Below are 9 crystals of space group R3m that contain copper. Their degree of spin polarisation near the Fermi level, maximum atomic spin moment and density of states near the Fermi level were computed at the PBE level with SIESTA 5.4.2. Before these calculations, all structures had been relaxed with PBEsol.

| crystal | degree of spin polarisation (%) | max. spin moment of an atom (μB) | DOS within 0.2 eV of the Fermi level (states/eV per atom) |
|---|---|---|---|
| Co3NiCu | 64.84 | 1.619 | 0.898 |
| Al2Co2Cu3 | 48.34 | 1.653 | 0.715 |
| CoCu2Ag2 | 51.12 | 1.679 | 0.578 |
| CoCu2Ag3Sn2 | 51.78 | 1.463 | 0.552 |
| MnCuTeSe | 79.47 | 3.920 | 0.248 |
| Li4In2CoCu | 30.83 | 0.588 | 0.557 |
| FeCuTeSe | 27.04 | 2.692 | 0.663 |
| Mn2NiCuSb2 | 4.83 | 3.983 | 0.344 |
| CoNi2Cu2 | 53.71 | 1.613 | 0.949 |

We look for a trend between the degree of spin polarisation near the Fermi level and the maximum atomic spin moment. This table shows none.